Crystals of space group Cmm2 that contain sulfur: mean nearest-neighbour distance, bulk modulus, transverse speed of sound and longitudinal speed of sound

Each of the 10 crystals of space group Cmm2 that contain sulfur in this table has its mean nearest-neighbour distance, bulk modulus, transverse speed of sound and longitudinal speed of sound given, calculated with PET-OMat-S in UPET 0.3.1.

| crystal | mean nearest-neighbour distance (Å) | bulk modulus (GPa) | transverse speed of sound (km/s) | longitudinal speed of sound (km/s) |
|---|---|---|---|---|
| Rb4MoSe2S2 | 2.839 | 11 | 1.3 | 2.411 |
| NiCu3Se2S2 | 2.277 | 29 | 1.7 | 3.139 |
| MnCu3Se2S2 | 2.265 | 31 | 1.8 | 3.337 |
| MgCd3Se2S2 | 2.552 | 49 | 1.9 | 3.996 |
| Mg3HgSe2S2 | 2.526 | 48 | 2.0 | 4.182 |
| ZnIn2Se2S2 | 2.453 | 37 | 2.1 | 3.719 |
| Mg3CdSe2S2 | 2.523 | 49 | 2.3 | 4.655 |
| Mg3Zn3Cd2S8 | 2.426 | 59 | 2.6 | 5.102 |
| Mg3Zn2BeCd2S8 | 2.354 | 61 | 2.7 | 5.330 |
| Mg3Be3Cd2S8 | 2.298 | 65 | 3.0 | 5.850 |

Between the transverse speed of sound and the mean nearest-neighbour distance there is no clear pattern here. The mean nearest-neighbour distance ranges from 2.265 Å for MnCu3Se2S2 up to 2.839 Å for Rb4MoSe2S2.